The table below lists the surface energy and mean nearest-neighbour distance of 11 films with (11-20) faces. All values were calculated with PET-OMat-S in UPET.

```
crystal            crystal structure    film  surface energy (J/m²)  mean nearest-neighbour distance (Å)
Ca3Se2S(11-20)                 P-6m2   6.1 Å                   0.73                               2.7710
Pt(11-20)                        hcp   9.7 Å                   1.64                               2.6458
AlInAs2(11-20)                   R3m   8.3 Å                   0.52                               2.5137
Cu2Au(11-20)               CdI2 type   7.0 Å                   1.19                               2.5119
Ga2InAs2P(11-20)                P3m1  10.3 Å                   0.47                               2.4696
MoP(11-20)                   WC type  11.3 Å                   2.29                               2.4255
Ti4AlCdC2(11-20)               P-6m2   4.6 Å                   2.13                               2.2410
LiAlS2(11-20)                   P3m1  11.3 Å                   0.25                               2.2350
TaW2C3(11-20)                  P-6m2   5.9 Å                   3.26                               2.0911
Si3Ge3C2(11-20)                 P3m1   5.0 Å                   0.61                               2.0429
Ga2In2AsN3(11-20)                R3m   5.3 Å                   0.83                               2.0293
```

No clear tendency links the mean nearest-neighbour distance to the surface energy in these results. Of the crystals in the table, Ca3Se2S(11-20) has the largest mean nearest-neighbour distance, at 2.7710 Å, and Ga2In2AsN3(11-20) has the smallest mean nearest-neighbour distance, at 2.0293 Å. Ti4AlCdC2(11-20) and LiAlS2(11-20) are almost equal in mean nearest-neighbour distance, at 2.2410 Å and 2.2350 Å, yet they differ clearly in surface energy, which is 2.13 J/m² for Ti4AlCdC2(11-20) and 0.25 J/m² for LiAlS2(11-20).